# Calculated minimum direct gap and electron affinity of films that contain oxygen

For 14 films that contain oxygen, the minimum direct gap and electron affinity below were calculated with HSE06@PBE using GPAW 26.7.0. Structures had been relaxed with PBE before these calculations.

| crystal | crystal structure | film | minimum direct gap (eV) | electron affinity (eV) |
|---|---|---|---|---|
| ZrHfO4(100) | Cmmm | 13.8 Å | 5.6 | 2.94 |
| MgSiO3(100) | C2/m | 15.6 Å | 5.0 | 3.02 |
| CdSO4(100) | Pmn2_1 | 16.4 Å | 4.9 | 4.38 |
| MgTa2O6(001) | P4_2/mnm | 9.3 Å | 4.6 | 4.29 |
| LiO(11-20) | P6_3/mmc | 7.9 Å | 4.0 | 1.90 |
| Ga2SiGeO7(010) | Cm | 8.1 Å | 3.7 | 5.17 |
| Ba2LaTaO6(010) | C2/m | 9.2 Å | 3.6 | 2.61 |
| Mg4ZnO5(001) | Immm | 22.6 Å | 3.4 | 2.53 |
| InHO2(100) | Pmn2_1 | 10.0 Å | 3.1 | 4.77 |
| BaSr2MgO4(11-20) | – | 8 Å, Mg at the surface | 3.1 | 1.93 |
| Na2ZnGeO4(010) | C2/m | 4.5 Å | 2.5 | 2.99 |
| GeSnO4(100) | Cmmm | 6.5 Å | 2.5 | 7.01 |
| Cs2O(11-20) | R-3m | 6.4 Å | 1.9 | 1.45 |
| ZrGeSeO3(001) | – | 11 Å, Se at the surface | 1.7 | 4.01 |

ZrHfO4(100) has the largest minimum direct gap in the table (5.6 eV), ZrGeSeO3(001) the smallest minimum direct gap (1.7 eV). The electron affinity shows no clear dependence on the minimum direct gap in these data. Crystals that contain germanium (4 in the table) average 2.6 eV in minimum direct gap, the remaining ones 3.9 eV.